# Elastic constant C11 and transverse speed of sound of crystals that contain carbon

Here we collect 16 crystals that contain carbon together with their elastic constant C11 and transverse speed of sound. Every value was calculated with PBEsol, using VASP.

```
crystal        structure  C11 (GPa)  transverse speed of sound (km/s)
TaWC2             P4/mmm      642.3                              3.77
NbMoC2            P4/mmm      585.1                              4.90
Zr3TaC4            Pm-3m      565.2                              4.72
Nb2VCN2           I4/mmm      563.4                              4.58
AlFe3C             Pm-3m      437.4                              4.05
ScCo3C             Pm-3m      433.8                              3.86
TiSi3C4            P-4m2      430.1                              5.27
Sc4CN3             Pm-3m      390.7                              5.76
YC2               P6/mmm      314.4                              4.35
ZrHf3Al2C2          P3m1      297.7                              3.48
ZrSiC2            P6_3mc      273.1                              3.15
TiC          zinc blende      194.5                              2.95
LiTlC       half-Heusler      187.7                              2.54
Sn5C3              P-43m      128.4                              2.31
Sc2CS               P3m1      109.8                              2.61
CaCS3               R-3c       68.9                              2.31
```

Of all the crystals in the table, TaWC2 has the highest elastic constant C11, 642.3 GPa, and CaCS3 the lowest, 68.9 GPa. There is a tendency for the transverse speed of sound and the elastic constant C11 to rise together: crystals with a higher transverse speed of sound usually have a higher elastic constant C11. Sc4CN3 and TaWC2 go against this. Although Sc4CN3 has the higher transverse speed of sound of the two (5.76 km/s and 3.77 km/s), its elastic constant C11 of 390.7 GPa is lower than the 642.3 GPa of TaWC2.